This table covers 7 selenium-doped crystals that contain fluorine. Their maximum atomic spin moment, gap between filled and empty levels and change in volume per atom were calculated with r2SCAN using VASP.

```
crystal  crystal structure                      defect  max. spin moment of an atom (μB)  gap between filled and empty levels (eV)  change in volume (%)
KIF4                I4/mcm  Se-doped, cell of 24 atoms                              0.51                                       1.4                 -2.05
Cs2IF               P4/mbm  Se-doped, cell of 32 atoms                              0.49                                       1.1                 -0.99
SrClF               P4/nmm  Se-doped, cell of 24 atoms                              0.51                                       0.9                  1.82
BaClF               P4/nmm  Se-doped, cell of 24 atoms                              0.51                                       0.8                  1.49
BaBrF               P4/nmm  Se-doped, cell of 24 atoms                              0.50                                       0.8                  0.50
PbClF               P4/nmm  Se-doped, cell of 24 atoms                              0.50                                       0.7                  1.18
SrF2              fluorite  Se-doped, cell of 24 atoms                              0.50                                       0.0                  8.14
```

Crystals with a larger gap between filled and empty levels tend to have a smaller change in volume per atom. Against the trend, Se-doped SrClF combines a larger gap between filled and empty levels than Se-doped PbClF (0.9 eV versus 0.7 eV) with a larger change in volume per atom (1.82 % versus 1.18 %).